# Ionisation energy, electron affinity and minimum direct gap for a set of films with (11-20) faces

This file holds ionisation energy, electron affinity and minimum direct gap for 10 films with (11-20) faces. The values come from PBE calculations run in CP2K.

| crystal | crystal structure | film | ionisation energy (eV) | electron affinity (eV) | minimum direct gap (eV) |
|---|---|---|---|---|---|
| BaSrF4(11-20) | R-3m | 8.6 Å | 6.4 | 0.826 | 5.54 |
| ZnHgSe2(11-20) | R3m | 4.2 Å | 5.7 | 4.048 | 1.68 |
| AlGa2In2As5(11-20) | R3m | 4.2 Å | 5.3 | 3.681 | 1.79 |
| MgSiN2(11-20) | P3m1 | 6.2 Å | 5.1 | 3.266 | 1.83 |
| Ge3Sn(11-20) | P3m1 | 8.4 Å, H-capped | 4.7 | 3.746 | 0.98 |
| SnPbSeS(11-20) | R3m | 8.5 Å | 4.6 | 3.517 | 1.19 |
| TlSbTe2(11-20) | R-3m | 9.0 Å | 4.6 | 3.693 | 1.02 |
| SnPbTeS(11-20) | R3m | 6.6 Å | 4.4 | 3.954 | 0.70 |
| TiSiC2(11-20) | R3m | 8.0 Å | 4.2 | 3.518 | 0.82 |
| Cs2HF(11-20) | R-3m | 8.8 Å | 3.2 | 0.800 | 2.36 |

Sorting by minimum direct gap roughly reverses the order by electron affinity. Crystals with a larger minimum direct gap mostly have a smaller electron affinity. One exception is ZnHgSe2(11-20). It has a larger minimum direct gap than TiSiC2(11-20) (1.68 eV against 0.82 eV), but its electron affinity is larger (4.048 eV against 3.518 eV).

AlGa2In2As5(11-20) and SnPbSeS(11-20) also break the trend. Minimum direct gap: 1.79 eV for AlGa2In2As5(11-20), 1.19 eV for SnPbSeS(11-20). Electron affinity: 3.681 eV for AlGa2In2As5(11-20), 3.517 eV for SnPbSeS(11-20). So AlGa2In2As5(11-20) has the larger minimum direct gap but the larger electron affinity. ZnHgSe2(11-20) has the largest electron affinity in the table, 4.048 eV. Cs2HF(11-20) has the smallest electron affinity, 0.800 eV.